**Formation energy and volume per atom for a set of crystals of space group Pbam**

The following 11 crystals of space group Pbam were calculated with PET-OMat-S in UPET 0.3.1, and the table gives their formation energy and volume per atom. Mean atomic masses follow from the formula of each crystal and are not results of the calculations.

<table>
<tr><th>crystal</th><th>formation energy (eV/atom)</th><th>volume per atom (Å³)</th><th>mean atomic mass (u)</th></tr>
<tr><td>Na2MnCl4</td><td>-1.669</td><td>23.26</td><td>35</td></tr>
<tr><td>Na2NiCl4</td><td>-1.430</td><td>21.65</td><td>35</td></tr>
<tr><td>Nb2Pd3S8</td><td>-0.704</td><td>21.57</td><td>59</td></tr>
<tr><td>Mg3Pd5</td><td>-0.641</td><td>15.83</td><td>76</td></tr>
<tr><td>Nb2Pd3Se8</td><td>-0.632</td><td>24.43</td><td>87</td></tr>
<tr><td>Ga3Pd5</td><td>-0.625</td><td>15.06</td><td>93</td></tr>
<tr><td>In3Pd5</td><td>-0.528</td><td>17.24</td><td>110</td></tr>
<tr><td>Ru5Si3</td><td>-0.442</td><td>13.14</td><td>74</td></tr>
<tr><td>Nb2Pd3Te8</td><td>-0.436</td><td>28.62</td><td>117</td></tr>
<tr><td>V2Se5</td><td>-0.287</td><td>23.86</td><td>71</td></tr>
<tr><td>Pd5Pb3</td><td>-0.210</td><td>19.52</td><td>144</td></tr>
</table>

Of the crystals listed, Nb2Pd3Te8 has the largest volume per atom, at 28.62 Å³, and Ru5Si3 the smallest, at 13.14 Å³. The mean atomic mass and the volume per atom show no consistent trend with respect to each other here. Along Nb2Pd3S8 21.57 Å³, Nb2Pd3Se8 24.43 Å³, Nb2Pd3Te8 28.62 Å³, the volume per atom grows from one member to the next.